**Crystals of space group P4/mmm that contain nickel: calculated degree of spin polarisation near the Fermi level, maximum atomic spin moment and density of states near the Fermi level**

For this exercise we took 13 crystals of space group P4/mmm that contain nickel and calculated their degree of spin polarisation near the Fermi level, maximum atomic spin moment and density of states near the Fermi level with LDA, using GPAW 26.7.0. The results are in the table. As a first step, done beforehand, the crystal structures had been relaxed with PBEsol. The mean atomic mass depended only on the formula, so it was not part of the calculated results.

```json
[
  {"crystal": "MnAl2Ni3", "degree of spin polarisation (%)": 19.93, "max. spin moment of an atom (μB)": 3.21, "mean atomic mass (u)": 47.5, "DOS within 0.2 eV of the Fermi level (states/eV per atom)": 0.6},
  {"crystal": "FeNiPd2", "degree of spin polarisation (%)": 64.65, "max. spin moment of an atom (μB)": 3.01, "mean atomic mass (u)": 81.8, "DOS within 0.2 eV of the Fermi level (states/eV per atom)": 0.9},
  {"crystal": "FeNiPt2", "degree of spin polarisation (%)": 52.81, "max. spin moment of an atom (μB)": 2.97, "mean atomic mass (u)": 126.2, "DOS within 0.2 eV of the Fermi level (states/eV per atom)": 1.0},
  {"crystal": "FeNi2Pd", "degree of spin polarisation (%)": 62.51, "max. spin moment of an atom (μB)": 2.88, "mean atomic mass (u)": 69.9, "DOS within 0.2 eV of the Fermi level (states/eV per atom)": 0.8},
  {"crystal": "FeNi6Sb", "degree of spin polarisation (%)": 46.13, "max. spin moment of an atom (μB)": 2.82, "mean atomic mass (u)": 66.2, "DOS within 0.2 eV of the Fermi level (states/eV per atom)": 0.8},
  {"crystal": "MnNi6Pt", "degree of spin polarisation (%)": 14.03, "max. spin moment of an atom (μB)": 2.72, "mean atomic mass (u)": 75.3, "DOS within 0.2 eV of the Fermi level (states/eV per atom)": 1.7},
  {"crystal": "FeNi6Pt", "degree of spin polarisation (%)": 56.72, "max. spin moment of an atom (μB)": 2.69, "mean atomic mass (u)": 75.4, "DOS within 0.2 eV of the Fermi level (states/eV per atom)": 1.3},
  {"crystal": "FeCo2Ni", "degree of spin polarisation (%)": 38.00, "max. spin moment of an atom (μB)": 2.47, "mean atomic mass (u)": 58.1, "DOS within 0.2 eV of the Fermi level (states/eV per atom)": 1.1},
  {"crystal": "MnCo2Ni", "degree of spin polarisation (%)": 45.08, "max. spin moment of an atom (μB)": 1.90, "mean atomic mass (u)": 57.9, "DOS within 0.2 eV of the Fermi level (states/eV per atom)": 1.5},
  {"crystal": "CoNi", "degree of spin polarisation (%)": 72.46, "max. spin moment of an atom (μB)": 1.63, "mean atomic mass (u)": 58.8, "DOS within 0.2 eV of the Fermi level (states/eV per atom)": 1.1},
  {"crystal": "Co2NiRu", "degree of spin polarisation (%)": 1.14, "max. spin moment of an atom (μB)": 1.01, "mean atomic mass (u)": 69.4, "DOS within 0.2 eV of the Fermi level (states/eV per atom)": 1.5},
  {"crystal": "TiCo2Ni", "degree of spin polarisation (%)": 23.85, "max. spin moment of an atom (μB)": 0.69, "mean atomic mass (u)": 56.1, "DOS within 0.2 eV of the Fermi level (states/eV per atom)": 1.1},
  {"crystal": "NiAg", "degree of spin polarisation (%)": 45.65, "max. spin moment of an atom (μB)": 0.24, "mean atomic mass (u)": 83.3, "DOS within 0.2 eV of the Fermi level (states/eV per atom)": 1.5}
]
```

The maximum atomic spin moment was largest for MnAl2Ni3 at 3.21 μB and smallest for NiAg at 0.24 μB. Next we compared the density of states near the Fermi level with the maximum atomic spin moment. Crystals with a higher density of states near the Fermi level mostly had a smaller maximum atomic spin moment, though not in every case.

Not all crystals followed this. Compared with TiCo2Ni, MnNi6Pt had a higher density of states near the Fermi level, 1.7 states/eV per atom against 1.1 states/eV per atom, and still a larger maximum atomic spin moment, 2.72 μB against 0.69 μB. Among the crystals, 6 contain iron. Their mean maximum atomic spin moment was 2.81 μB, while the others had a mean maximum atomic spin moment of 1.63 μB.